### Formation energy, density and mean nearest-neighbour distance of crystals of space group Cmmm that contain gallium from calculation

Using SevenNet with SevenNet-0, we calculated the formation energy, density and mean nearest-neighbour distance of 7 crystals of space group Cmmm that contain gallium, and the results are collected in the table. Values of mean atomic mass follow from the formula alone.

| crystal | formation energy (eV/atom) | mean atomic mass (u) | density (g/cm³) | mean nearest-neighbour distance (Å) |
|---|---|---|---|---|
| Sc4Al2GaInN8 | −1.21 | 33 | 5.1 | 2.126 |
| YGa7N8 | −0.27 | 43 | 6.9 | 2.097 |
| GaFeCo2 | −0.16 | 61 | 8.6 | 2.465 |
| AlGaIn2N4 | −0.07 | 48 | 6.9 | 2.115 |
| La2Sc4GaInN8 | −1.17 | 47 | 5.9 | 2.249 |
| V3Ga | −0.08 | 56 | 6.6 | 2.529 |
| Sc4GaInBi2N8 | −0.65 | 56 | 7.2 | 2.250 |

GaFeCo2 has the highest density in the table, at 8.6 g/cm³, and Sc4Al2GaInN8 the lowest, at 5.1 g/cm³. Sorting by mean atomic mass shows a tendency: the higher the mean atomic mass, the higher the density, with some departures.

For V3Ga (mean atomic mass 56 u, density 6.6 g/cm³) and YGa7N8 (mean atomic mass 43 u, density 6.9 g/cm³), the tendency fails: the higher mean atomic mass belongs to V3Ga, yet its density is lower. The lower density of V3Ga comes from the room its atoms take up, 13.914 Å³ per atom against 10.394 Å³ for YGa7N8. Density is mean atomic mass over volume per atom, and the larger volume outweighs the heavier atoms of V3Ga. Averaged over the 3 crystals that contain scandium, the density is 6.1 g/cm³. For the rest, it is 7.2 g/cm³.